Volume per atom and formation energy of crystals of space group R32: calculated values

Below, 9 crystals of space group R32 are listed together with their volume per atom and formation energy, which were obtained from PBE calculations in GPAW.

```
crystal	volume per atom (Å³)	formation energy (eV/atom)
LaLuAl2O6	10.8	-3.1928
CaZrAl2O6	10.2	-3.0125
SrHfAl2O6	10.5	-2.9335
YAl2InO6	10.4	-2.6975
BaAl2SnO6	11.5	-2.2640
SiPbO3	12.1	-1.5419
SnO2	26.8	-1.2829
Mo3PC2	11.9	-0.1512
NbRu11	14.1	-0.0331
```

The volume per atom ranges from 10.2 Å³ for CaZrAl2O6 to 26.8 Å³ for SnO2. Where the formation energy is higher, the volume per atom is mostly larger too. This tendency is not followed by YAl2InO6 and LaLuAl2O6. Although YAl2InO6 has the higher formation energy (−2.6975 eV/atom, compared with −3.1928 eV/atom for LaLuAl2O6), its volume per atom of 10.4 Å³ is smaller than the 10.8 Å³ of LaLuAl2O6. For the 5 entries that contain aluminium, the mean volume per atom comes to 10.7 Å³. The other entries give a mean of 16.2 Å³. It is not shown by calculations of this kind whether all of these crystals can be made, and some of them exist only on paper.